### On the mean nearest-neighbour distance, lattice parameter c, lattice parameter b and minimum direct gap of crystals of space group P2/c that contain oxygen

Calculations with AM05 in SIESTA provide the mean nearest-neighbour distance, lattice parameter c, lattice parameter b and minimum direct gap of the 6 crystals of space group P2/c that contain oxygen gathered in the table below.

| crystal | mean nearest-neighbour distance (Å) | c (Å) | b (Å) | minimum direct gap (eV) |
|---|---|---|---|---|
| TaInO4 | 1.9667 | 5.174 | 5.826 | 3.66 |
| MgWO4 | 1.8848 | 4.950 | 5.717 | 3.32 |
| LaNbO4 | 2.0017 | 5.472 | 5.682 | 3.46 |
| YTaO4 | 1.9749 | 5.290 | 5.438 | 4.40 |
| YNbO4 | 1.9726 | 5.297 | 5.410 | 3.60 |
| LuNbO4 | 1.9651 | 5.239 | 5.335 | 3.45 |

- The lattice parameter c and the mean nearest-neighbour distance tend to go together: where the lattice parameter c is larger, the mean nearest-neighbour distance is mostly larger as well.
- Compare YNbO4 and YTaO4. Although the lattice parameter c of YNbO4 is larger (5.297 Å against 5.290 Å), its mean nearest-neighbour distance (1.9726 Å) is smaller than the 1.9749 Å of YTaO4.
- The largest mean nearest-neighbour distance in the table belongs to LaNbO4 and the smallest to MgWO4, the two values being 2.0017 Å and 1.8848 Å.